## Table of maximum atomic spin moments for crystals that contain oxygen

The table below lists the maximum atomic spin moments of 11 crystals that contain oxygen, calculated with r2SCAN0 in VASP. Before the calculations, each structure was relaxed using PBEsol. The mean atomic mass is not a result of the calculations. It follows directly from the chemical formula. These results say nothing about whether each crystal can be made, and some of the crystals are known only from calculations.

```json
[
  {"crystal": "TaVO4 (P-4m2)", "mean atomic mass (u)": 49, "max. spin moment of an atom (μB)": 1.9},
  {"crystal": "AlFe2BiO6 (R3)", "mean atomic mass (u)": 44, "max. spin moment of an atom (μB)": 4.2},
  {"crystal": "Cr2CuAgO4 (C2/m)", "mean atomic mass (u)": 42, "max. spin moment of an atom (μB)": 2.9},
  {"crystal": "Cu2GeSnO6 (R3)", "mean atomic mass (u)": 41, "max. spin moment of an atom (μB)": 0.7},
  {"crystal": "AlFe2SbO6 (R3)", "mean atomic mass (u)": 36, "max. spin moment of an atom (μB)": 4.2},
  {"crystal": "MnO (Cmc2_1)", "mean atomic mass (u)": 35, "max. spin moment of an atom (μB)": 4.5},
  {"crystal": "Ti2ZnNiO6 (R3)", "mean atomic mass (u)": 32, "max. spin moment of an atom (μB)": 1.8},
  {"crystal": "Cr2O3 (R-3c)", "mean atomic mass (u)": 30, "max. spin moment of an atom (μB)": 2.9},
  {"crystal": "MgCoO2 (Pmc2_1)", "mean atomic mass (u)": 29, "max. spin moment of an atom (μB)": 2.7},
  {"crystal": "ScAlFe2O6 (R3)", "mean atomic mass (u)": 28, "max. spin moment of an atom (μB)": 4.2},
  {"crystal": "SrTi2B2O7 (R32)", "mean atomic mass (u)": 26, "max. spin moment of an atom (μB)": 1.0}
]
```

The mean atomic mass and the maximum atomic spin moment show no clear relation in this table. The 3 crystals that contain iron have a mean maximum atomic spin moment of 4.2 μB. The others have a mean of 2.3 μB.